**Crystals of space group Pm that contain nitrogen and their band gaps**

Table entries give the band gaps for 12 crystals of space group Pm that contain nitrogen. These values come from revTPSS calculations carried out in VASP 6.6.1. Structural relaxation preceded these calculations and was done with PBE. The mean atomic mass is not a calculated result. It follows directly from the chemical formula.

| crystal | band gap (eV) | mean atomic mass (u) |
|---|---|---|
| AlGaSbN | 0.000 | 58 |
| AlGa2BiN4 | 0.000 | 54 |
| Hf3Si3N8 | 2.257 | 52 |
| SiGe2Sn3N8 | 0.870 | 46 |
| YAlGa2N4 | 1.579 | 39 |
| AlGa2AsN4 | 0.000 | 37 |
| Ga3AlN4 | 2.092 | 37 |
| Zr3Si3N8 | 2.004 | 34 |
| ScAlGa2N4 | 2.484 | 33 |
| Si3Ge3N8 | 3.152 | 30 |
| Ti3Si3N8 | 1.807 | 24 |
| Si5GeN8 | 4.035 | 23 |

In general, the band gap falls as the mean atomic mass rises, though not in every case. The tendency does not hold for Hf3Si3N8 and AlGa2AsN4. Of the two, Hf3Si3N8 has the higher mean atomic mass, at 52 u compared with 37 u. Its band gap, however, is larger: 2.257 eV compared with 0.000 eV. Ga3AlN4 and Ti3Si3N8 likewise do not follow the tendency. With 37 u, Ga3AlN4 has a higher mean atomic mass than Ti3Si3N8, which reaches 24 u. The band gap of Ga3AlN4 is nonetheless larger, at 2.092 eV against 1.807 eV. In the sequence Ti3Si3N8 1.807 eV, Zr3Si3N8 2.004 eV, Hf3Si3N8 2.257 eV, each replacement down the group raises the band gap. Among the 6 entries that contain silicon, the mean band gap is 2.354 eV. Among the other entries, it is 1.026 eV.